This page gives calculated substitution energy, change in volume per atom and distance to the site's neighbours for 14 carbon-doped crystals. The calculations were done in UPET at the PET-OMAD-S level.

| crystal | crystal structure | defect | substitution energy (eV) | change in volume (%) | mean distance to neighbours (Å) |
|---|---|---|---|---|---|
| K4PCl | R-3m | C-doped, cell of 24 atoms | 5.4 | -2.900 | 3.072 |
| GaInP2 | R3m | C-doped, +1.5% biaxial strain in the (0001) plane, cell of 28 atoms | 3.4 | -1.466 | 2.144 |
| In3AsP2 | P-3m1 | C-doped, cell of 24 atoms | 3.4 | -2.418 | 2.455 |
| AlGaIn4P6 | Pm | C-doped, cell of 24 atoms | 3.1 | -3.708 | 2.155 |
| AlRe3 | Cmcm | C-doped, cell of 24 atoms | 3.0 | -4.229 | 2.528 |
| Ga4PN3 | P-43m | C-doped, cell of 32 atoms | 2.6 | 0.469 | 1.999 |
| AlGa5P6 | C222 | C-doped, cell of 24 atoms | 2.6 | -3.891 | 2.031 |
| AlGa3P4 | P-42m | C-doped, +2.4% biaxial strain in the (001) plane, cell of 32 atoms | 2.6 | -2.237 | 2.038 |
| MgSnAs2 | R3m | C-doped, cell of 28 atoms | 2.6 | -4.295 | 2.094 |
| MoP | WC type | C-doped, cell of 36 atoms | 2.2 | -1.437 | 2.325 |
| Ti2Pb2P3F3 | Pmmm | C-doped, cell of 30 atoms | 2.2 | -1.832 | 1.986 |
| TiN | I4/mmm | C-doped, −0.75% biaxial strain in the (001) plane, cell of 32 atoms | 1.8 | 0.193 | 2.072 |
| Al2Ga2AsPN2 | P2 | C-doped, cell of 32 atoms | 1.5 | -3.276 | 1.986 |
| Cu3N | ReO3 type | C-doped, cell of 32 atoms | 1.1 | 0.326 | 1.881 |

In terms of distance to the site's neighbours, C-doped Cu3N sits at the low end with 1.881 Å and C-doped K4PCl at the high end with 3.072 Å. There is a rough trend that the substitution energy is higher where the distance to the site's neighbours is larger.

C-doped MoP and C-doped Ga4PN3 do not follow this. The distance to the site's neighbours of C-doped MoP is larger (2.325 Å versus 1.999 Å), but its substitution energy of 2.2 eV is lower than the 2.6 eV of C-doped Ga4PN3. If we split the table, the 4 crystals that contain nitrogen average 1.985 Å in distance to the site's neighbours, and the remaining ones 2.283 Å. All defects here are neutral. Their energies assume that atoms are exchanged with the pure elements.